We start from a table of 16 point defects in crystals that contain titanium. The columns give the change in volume per atom and distance to the site's neighbours, which were obtained from SevenNet-l3i5 calculations run in SevenNet.

```
crystal    crystal structure                                                              defect  change in volume (%)  mean distance to neighbours (Å)
ZrTiVN3                P-3m1                                                             16.7% S                  8.49                             2.61
Ti4Bi2O11               C2/m                                                             4.55% P                  3.60                             2.36
TiTaAl4                 Amm2                                                              25% Zr                  1.96                             2.90
TiSi2O6                 C222                                          Hf-doped, cell of 36 atoms                  1.64                             1.94
ZrHfTiN3                P3m1  Sn-doped, +3% biaxial strain in the (0001) plane, cell of 24 atoms                  1.56                             2.26
TiSnO4                 I-4m2                                          In-doped, cell of 30 atoms                  1.02                             2.16
KLaTi2O6              P4/mmm                                                             8.33% N                  0.99                             1.90
TiSi2                   Cmcm                                                               5% Ge                  0.85                             2.80
Sr2ZrTiO6               I4/m                                           N-doped, cell of 30 atoms                  0.65                             2.02
TiTaSi4                 Amm2                                          Ge-doped, cell of 30 atoms                  0.53                             2.70
TiN                rock salt                                                             6.25% O                  0.34                             2.21
Zr3TiO8                I-42m                                          Nb-doped, cell of 48 atoms                 -0.33                             1.94
Ti3Au                  Pm-3n                                          Mn-doped, cell of 32 atoms                 -0.41                             2.95
ZrTiSi4                 F222                                                             16.7% W                 -0.49                             2.71
SrTiO3                I4/mcm                                          Mn-doped, cell of 40 atoms                 -0.85                             1.94
ZrTi2H3                 Ama2                                          Sn-doped, cell of 24 atoms                 -1.50                             2.97
```

Reading down the distance to the site's neighbours column, Sn-doped ZrTi2H3 has the largest value at 2.97 Å, and KLaTi2O6 with 8.33% N has the smallest at 1.90 Å. If we sort the crystals by distance to the site's neighbours, the change in volume per atom values come out in no recognisable order. Among the crystals, 7 contain oxygen. Their distance to the site's neighbours averages 2.04 Å, and that of the other crystals averages 2.68 Å.